Below are 19 crystals of space group Pmmm with their density, volume per atom and Debye temperature. The values were calculated with PBE, using VASP.

| crystal | density (g/cm³) | volume per atom (Å³) | elastic Debye temperature (K) |
|---|---|---|---|
| NiIrW2 | 17.85 | 14.39 | 374 |
| MnCoPd2 | 9.72 | 13.95 | 368 |
| HfVSi2 | 7.74 | 15.33 | 363 |
| NiAg2Pd | 10.25 | 15.42 | 258 |
| ZnNi2Re | 12.15 | 12.61 | 358 |
| TaCoRhRu | 13.25 | 13.91 | 442 |
| Ta2AlCu | 11.74 | 15.99 | 319 |
| ZrGeO4 | 5.43 | 11.61 | 607 |
| NbVSi2 | 5.73 | 14.50 | 500 |
| TiVSi2 | 4.66 | 13.79 | 487 |
| TiZnNi2 | 7.40 | 12.94 | 361 |
| SiGe2SnO8 | 5.76 | 10.09 | 695 |
| CsSnI2Cl | 4.08 | 44.01 | 111 |
| CsGeI2Cl | 4.19 | 39.19 | 144 |
| Hf2TiRuN4 | 10.76 | 10.84 | 465 |
| CsPbI2Cl | 4.57 | 45.73 | 89 |
| HfSiGeSnO8 | 6.65 | 10.94 | 585 |
| BaSrZrTiO6 | 5.57 | 13.72 | 566 |
| ZrVSi2 | 5.28 | 15.59 | 418 |

There is a tendency for the volume per atom to be smaller in crystals whose Debye temperature is higher. NbVSi2 and ZnNi2Re go against this. The Debye temperature of NbVSi2 is higher (500 K against 358 K), but its volume per atom is larger (14.50 Å³ against 12.61 Å³).

With PBE, volumes usually come out slightly too large and densities slightly too low.